**Calculated minimum direct gaps of crystals that contain silicon**

Calculations with r2SCAN, carried out in VASP 6.6.1, yielded the minimum direct gaps of the 17 crystals that contain silicon shown in the table. The crystal structures had previously been relaxed with PBEsol. No calculation is involved in the mean atomic mass, which is given by the formula of each crystal. It cannot be concluded from these calculations that all of the crystals can be made. Some exist only on paper.

| crystal | structure | minimum direct gap (eV) | mean atomic mass (u) |
|---|---|---|---|
| SiO2 | P3_121 | 6.8 | 20.03 |
| SiO2 | C2 | 6.5 | 20.03 |
| SiPb2Se4 | P2_1/c | 1.8 | 108.34 |
| Si4C | C2 | 0.7 | 24.87 |
| Si4SnC5 | P3m1 | 2.8 | 29.11 |
| Ti2SiO6 | C2 | 4.2 | 24.42 |
| OsSi | P2_13 | 0.7 | 109.16 |
| Mg6SiGe2 | Immm | 0.7 | 35.46 |
| TiSiO4 | P2/c | 3.2 | 23.32 |
| TiSiPb2O6 | Fm-3m | 2.1 | 58.63 |
| SiO2 | Pbcn | 6.6 | 20.03 |
| HfZn4SiO8 | I-4 | 3.1 | 42.58 |
| TiSi2C3 | P3m1 | 1.4 | 23.34 |
| ZnAl6SiN8 | Pm | 3.3 | 22.96 |
| TiSiO4 | P2_1 | 4.6 | 23.32 |
| Si3Ge2 | C2/m | 1.0 | 45.90 |
| SiGeO4 | Pmmm | 3.8 | 27.45 |

Si4C and Ti2SiO6 have nearly the same mean atomic mass (24.87 u and 24.42 u), but clearly different values of minimum direct gap (0.7 eV and 4.2 eV). A higher mean atomic mass is in general accompanied by a smaller minimum direct gap. One departure is seen for TiSiPb2O6, whose mean atomic mass of 58.63 u is higher than the 24.87 u of Si4C, while its minimum direct gap of 2.1 eV is larger than the 0.7 eV of Si4C. The 9 crystals that contain oxygen have a mean minimum direct gap of 4.5 eV, against 1.5 eV for the remaining ones.